### A table of films with (110) faces with their surface energy, mean nearest-neighbour distance and electron affinity

We calculated the surface energy, mean nearest-neighbour distance and electron affinity for 14 films with (110) faces with LDA in CP2K. The results are given in the table.

| crystal | crystal structure | film | surface energy (J/m²) | mean nearest-neighbour distance (Å) | electron affinity (eV) |
|---|---|---|---|---|---|
| Na2Se(110) | antifluorite | 9.7 Å | 0.5 | 2.83 | 2.9 |
| PbSnS2(110) | P4/mmm | 8.8 Å | 0.4 | 2.77 | 3.8 |
| In2SbAs(110) | I-42d | 6.7 Å | 0.6 | 2.66 | 4.7 |
| CdSe(110) | zinc blende | 8.6 Å | 0.4 | 2.57 | 4.4 |
| GaAgSe2(110) | I-42d | 4.2 Å | 0.4 | 2.39 | 3.9 |
| TiSnS4(110) | Imma | 5.0 Å | 0.5 | 2.32 | 5.4 |
| GaP(110) | zinc blende | 7.8 Å | 1.0 | 2.32 | 4.4 |
| MgZnO2(110) | P4/mmm | 8.6 Å | 1.0 | 2.10 | 3.5 |
| BAs(110) | zinc blende | 11.8 Å | 1.9 | 2.02 | 5.1 |
| BP(110) | zinc blende | 6.4 Å | 2.4 | 1.89 | 5.4 |
| ZnO(110) | zinc blende | 6.4 Å | 1.2 | 1.89 | 4.9 |
| ScAsO4(110) | I4_1/amd | 9.5 Å | 1.1 | 1.76 | 4.7 |
| Mn2As2O7(110) | C2/m | 5.2 Å | 0.8 | 1.76 | 4.6 |
| YPO4(110) | I4_1/amd | 4.9 Å | 1.2 | 1.66 | 3.2 |

At one end of the range stood Na2Se(110), with a mean nearest-neighbour distance of 2.83 Å, the largest mean nearest-neighbour distance in the table. At the other end stood YPO4(110), with 1.66 Å. When the crystals were compared by mean nearest-neighbour distance and by surface energy, a larger mean nearest-neighbour distance was mostly matched by a lower surface energy. For BAs(110) compared with Mn2As2O7(110), the tendency was reversed. The mean nearest-neighbour distance was 2.02 Å against 1.76 Å, while the surface energy was 1.9 J/m² against 0.8 J/m², so BAs(110) had the larger mean nearest-neighbour distance and still the higher surface energy.